In the following table I have gathered the maximum lasting d-shell moments of 18 crystals that contain vanadium, which were obtained from PBEsol+DMFT calculations carried out in w2dynamics. The geometries were not relaxed as part of these calculations, but had been relaxed beforehand with r2SCAN. The calculations assume a paramagnet at 600 K. Unlike the other columns, the mean atomic mass was not calculated but taken from the formula of each crystal.

```
crystal     structure  max. lasting moment of a d shell (μB)  mean atomic mass (u)
Ti3VO8           C222                                  0.946                    27
V2O5             Pmmn                                  0.042                    26
TaVGe          I4/mmm                                  0.914                   102
V2Zn5In          C222                                  3.133                    68
Zr2VC3          P-3m1                                  0.192                    45
VO2            rutile                                  0.648                    28
V2Co4SiGe3       Amm2                                  2.069                    58
VWC2           P4/mmm                                  0.218                    65
Ti5V3O16           P1                                  0.980                    27
VInO3             R3c                                  1.952                    43
Ta5V             Cmmm                                  0.544                   159
TiVO4            Pnc2                                  0.929                    27
V3Rh5            Amm2                                  0.530                    83
Sr2VO4         I4/mmm                                  0.677                    41
VAl              Cmmm                                  0.270                    39
TiVO4           I-4m2                                  0.915                    27
VCrB4            Pmma                                  1.085                    24
V2Ir3Ru3         R-3m                                  0.130                   123
```

Comparing the maximum lasting d-shell moment with the mean atomic mass, no clear relation between the two can be seen for these crystals. At 3.133 μB, the maximum lasting d-shell moment of V2Zn5In is the largest in the table, whereas V2O5 has the smallest maximum lasting d-shell moment, with 0.042 μB.